We calculated the density and volume per atom of 10 crystals of space group Amm2 that contain oxygen with PBE, using CP2K 2026.2. The results are given in the table. The mean atomic mass follows directly from the formula and was not calculated.

```
crystal     density (g/cm³)  volume per atom (Å³)  mean atomic mass (u)
Ca2ZrTiO6             3.862                  13.6                    32
SrTi2SnO6             5.160                  12.8                    40
Ba2CaTi3O9            5.101                  13.1                    40
SrCaRu2O6             5.885                  12.0                    43
GeSnO3                5.599                  14.2                    48
NbW2O8                7.534                  11.8                    54
Ba2TiSnO6             6.176                  14.4                    54
ZnCdSn2O4             6.123                  16.2                    60
ZrHfS3O               5.355                  19.7                    64
NbPb2BiO6             7.336                  18.4                    81
```

Where the density is higher, the mean atomic mass is usually higher too. The tendency does not hold for NbW2O8 and ZrHfS3O. Although the density of NbW2O8 is higher (7.534 g/cm³ against 5.355 g/cm³), its mean atomic mass is lower (54 u against 64 u). The lower density of ZrHfS3O relative to NbW2O8 comes from the room its atoms take up. Its volume per atom is 19.7 Å³, compared with 11.8 Å³ for NbW2O8. This outweighs the higher mean atomic mass of ZrHfS3O. The density ranges from 3.862 g/cm³ for Ca2ZrTiO6 to 7.534 g/cm³ for NbW2O8. Averaged over the 3 crystals that contain calcium, the density is 4.949 g/cm³. The other crystals average 6.183 g/cm³.